The table below lists the longitudinal speed of sound, Poisson's ratio and transverse speed of sound of 14 elemental crystals. All values were calculated with SCAN in VASP 6.6.1.

| crystal | structure | longitudinal speed of sound (km/s) | Poisson's ratio | transverse speed of sound (km/s) |
|---|---|---|---|---|
| Ta | bcc | 4.1 | 0.371 | 1.87 |
| Pd | fcc | 4.6 | 0.401 | 1.88 |
| Fe | fcc | 8.2 | 0.251 | 4.72 |
| Fe | bcc | 5.1 | 0.435 | 1.72 |
| Cu | fcc | 5.2 | 0.334 | 2.59 |
| Ag | fcc | 3.8 | 0.370 | 1.74 |
| Si | P6_3/mmc | 9.0 | 0.222 | 5.40 |
| Ni | fcc | 6.6 | 0.291 | 3.61 |
| Ti | fcc | 6.3 | 0.347 | 3.03 |
| Ru | fcc | 6.9 | 0.245 | 4.04 |
| Mo | bcc | 6.6 | 0.294 | 3.57 |
| Sn | diamond | 3.6 | 0.267 | 2.03 |
| Si | diamond | 9.0 | 0.209 | 5.47 |
| W | bcc | 5.3 | 0.292 | 2.85 |

At 5.47 km/s, Si (diamond) tops the table in transverse speed of sound, while Fe (bcc) sits at the bottom with 1.72 km/s. Crystals with a higher longitudinal speed of sound tend to have a higher transverse speed of sound as well, though the trend has exceptions. A case that breaks the pattern is Fe (bcc). Its longitudinal speed of sound of 5.1 km/s is higher than the 3.6 km/s of Sn, and yet its transverse speed of sound, at 1.72 km/s, is lower than the 2.03 km/s of Sn.